Films with (010) faces that contain oxygen, computed surface energy, minimum direct gap, mean nearest-neighbour distance and electron affinity

For 10 films with (010) faces that contain oxygen, the surface energy, minimum direct gap, mean nearest-neighbour distance and electron affinity were calculated in SIESTA 5.4.2 with LDA. The results are tabulated here.

| crystal | crystal structure | film | surface energy (J/m²) | minimum direct gap (eV) | mean nearest-neighbour distance (Å) | electron affinity (eV) |
|---|---|---|---|---|---|---|
| K2PdO2(010) | Immm | 5.3 Å | 0.661 | 0.7 | 2.1735 | 1.01 |
| Ca2SnO4(010) | Pbam | 9.7 Å | 1.582 | 2.7 | 2.1208 | 2.65 |
| Cd2SnO4(010) | Pbam | 10.0 Å | 1.317 | 0.7 | 2.1038 | 5.44 |
| ZrHfO4(010) | Pc | 5.0 Å | 2.058 | 3.5 | 1.9907 | 3.94 |
| HfO2(010) | P2_1/c | 7.8 Å | 3.122 | 2.2 | 1.9894 | 1.56 |
| GeSnO4(010) | Cmmm | 10.0 Å | 1.440 | 0.8 | 1.9354 | 6.62 |
| MgZnO2(010) | Cm | 8.2 Å | 1.627 | 2.2 | 1.9105 | 3.55 |
| SrW2O6(010) | C2/m | 4.4 Å | 1.458 | 2.8 | 1.8799 | 3.90 |
| SnSiO4(010) | Cmmm | 6.4 Å | 1.335 | 1.5 | 1.8434 | 6.31 |
| TaVO5(010) | P2_1/m | 9.3 Å | 0.927 | 1.0 | 1.7893 | 5.48 |

In most cases, the minimum direct gap is larger where the surface energy is higher. One case against the trend: for HfO2(010) the surface energy is 3.122 J/m² and the minimum direct gap is 2.2 eV, for SrW2O6(010) the surface energy is 1.458 J/m² and the minimum direct gap is 2.8 eV. The higher surface energy here comes with the smaller minimum direct gap. The surface energy of GeSnO4(010) and of SrW2O6(010) is almost equal, 1.440 J/m² against 1.458 J/m². The minimum direct gap is not: 0.8 eV against 2.8 eV.